Crystals that contain aluminium: band gaps

GPAW was used to calculate the band gaps of 8 crystals that contain aluminium with SCAN, and the results were entered in the table. The geometries used here came from an earlier relaxation with r2SCAN. The column of mean atomic masses was obtained from the formulas, not from the calculations.

| crystal | band gap (eV) | mean atomic mass (u) |
|---|---|---|
| AlCuO2 (R-3m) | 2.2 | 30.63 |
| YAlO3 (P3m1) | 3.5 | 32.78 |
| ScAl2 (cubic Laves) | 0.0 | 32.97 |
| Al3GaP4 (Cm) | 1.9 | 34.32 |
| Al2Ir (P4/mmm) | 0.0 | 82.06 |
| AlAuSeS (Cc) | 1.7 | 83.75 |
| NbAlCoPt (Pmmm) | 0.0 | 93.48 |
| AlGaIn2Sb4 (Amm2) | 0.0 | 101.67 |

A higher mean atomic mass mostly went together with a smaller band gap. Compared with ScAl2, AlAuSeS had a higher mean atomic mass, 83.75 u against 32.97 u, but a larger band gap, 1.7 eV against 0.0 eV, contrary to the tendency. Although the mean atomic mass of YAlO3 (32.78 u) was close to that of ScAl2 (32.97 u), the band gap differed markedly between them, 3.5 eV against 0.0 eV.